**Log entry, crystals that contain nickel: maximum atomic spin moments**

For this entry we calculated the maximum atomic spin moments of 13 crystals that contain nickel, using WC as implemented in Quantum ESPRESSO 7.5. Before these calculations, all structures had been relaxed with PBEsol. We list the mean atomic mass for reference only, since it comes from the formula and not from the calculations.

| crystal | structure | mean atomic mass (u) | max. spin moment of an atom (μB) |
|---|---|---|---|
| CoNiPtRu | P4mm | 103.4 | 1.20 |
| Co2NiRu | P-6m2 | 69.4 | 1.43 |
| Co2NiIr | P4/mmm | 92.2 | 1.54 |
| NiAs2O6 | P-31m | 33.8 | 1.61 |
| CoNi | WC type | 58.8 | 1.77 |
| Co2NiPd | P4/mmm | 70.7 | 1.83 |
| Fe3Co4Ni | P-6m2 | 57.7 | 2.38 |
| FeCo4Ni3 | P-6m2 | 58.5 | 2.53 |
| Fe4CoNi3 | I4/mmm | 57.3 | 2.57 |
| Fe2NiPt | Cmmm | 91.4 | 2.73 |
| Fe2Co3Ni6Pt | Pm | 69.6 | 2.76 |
| Fe2CoNi | P4/mmm | 57.3 | 2.77 |
| FeNiPt | Imm2 | 103.2 | 2.88 |

The largest maximum atomic spin moment belongs to FeNiPt, with 2.88 μB, and the smallest maximum atomic spin moment to CoNiPtRu, with 1.20 μB. Plotting the maximum atomic spin moment against the mean atomic mass for this set gives no clear pattern.